This table holds calculated mean nearest-neighbour distance, surface energy, electron affinity and ionisation energy for 13 films with (110) faces. The method is WC, the program SIESTA 5.4.2.

```
crystal       crystal structure    film  mean nearest-neighbour distance (Å)  surface energy (J/m²)  electron affinity (eV)  ionisation energy (eV)
ScInN2(110)              P4/mmm   9.1 Å                                 2.22                    1.1                   3.736                     3.8
GaCuSe2(110)              I-42d   9.9 Å                                 2.40                    0.5                   4.066                     5.2
GaAs(110)           zinc blende   4.0 Å                                 2.42                    0.6                   3.541                     5.2
LiZnP(110)         half-Heusler   6.1 Å                                 2.43                    0.8                   3.504                     4.1
ZnF2(110)                rutile  10.0 Å                                 1.99                    0.6                   4.853                     8.3
SrTe(110)             rock salt   7.1 Å                                 3.26                    0.8                   2.324                     3.4
FeN(110)            zinc blende   6.0 Å                                 1.76                    1.7                   5.016                     5.0
Sr2SnO4(110)               Cmce  13.0 Å                                 2.16                    1.2                   2.838                     5.0
K2IBr(110)               P4/mmm  11.9 Å                                 3.42                    0.2                   1.403                     5.0
NbBO4(110)             I4_1/amd   4.4 Å                                 1.59                    1.6                   5.324                     7.7
SnS2(110)                 I-42d   9.7 Å                                 2.38                    0.6                   4.958                     6.3
CuInS2(110)               I-42d   3.9 Å                                 2.31                    0.5                   4.052                     5.4
GeSnTe2(110)             P4/mmm  12.2 Å                                 2.89                    0.2                   3.868                     4.3
```

At 8.3 eV, the ionisation energy of ZnF2(110) is the highest in the table. At 3.4 eV, that of SrTe(110) is the lowest. The electron affinity mostly rises with the ionisation energy: a higher ionisation energy tends to mean a larger electron affinity. K2IBr(110) and ScInN2(110) run against this: K2IBr(110) has the higher ionisation energy (5.0 eV against 3.8 eV), yet its electron affinity is smaller (1.403 eV against 3.736 eV).